The table below lists the density of states near the Fermi level and density of 9 crystals of space group Pmmm, all calculated with PBE in VASP 6.6.1.

| crystal | DOS within 0.2 eV of the Fermi level (states/eV per atom) | density (g/cm³) |
|---|---|---|
| Al4NiCu2Ir | 0.336 | 7.65 |
| Zr2HfTaSi4 | 0.516 | 7.78 |
| ZrWSi2 | 0.564 | 8.51 |
| Ta3Al5 | 0.505 | 8.58 |
| Ti2TaNbRu4 | 0.800 | 10.53 |
| MnRu3 | 1.109 | 11.13 |
| Co2NiIr | 1.560 | 12.85 |
| TaRu2W | 1.096 | 15.17 |
| NiPdW2 | 0.970 | 15.25 |

Of all the crystals in the table, Co2NiIr has the highest density of states near the Fermi level, 1.560 states/eV per atom, and Al4NiCu2Ir the lowest, 0.336 states/eV per atom. Crystals with a higher density of states near the Fermi level tend to have a higher density as well, though the rule is not without exceptions. MnRu3 is an exception: its density of states near the Fermi level is higher than that of NiPdW2 (1.109 states/eV per atom against 0.970 states/eV per atom), yet its density is lower, 11.13 g/cm³ against 15.25 g/cm³. For MnRu3 the density of states near the Fermi level is 1.109 states/eV per atom, for TaRu2W it is 1.096 states/eV per atom, hardly different. The density of the two, 11.13 g/cm³ and 15.17 g/cm³, differs clearly.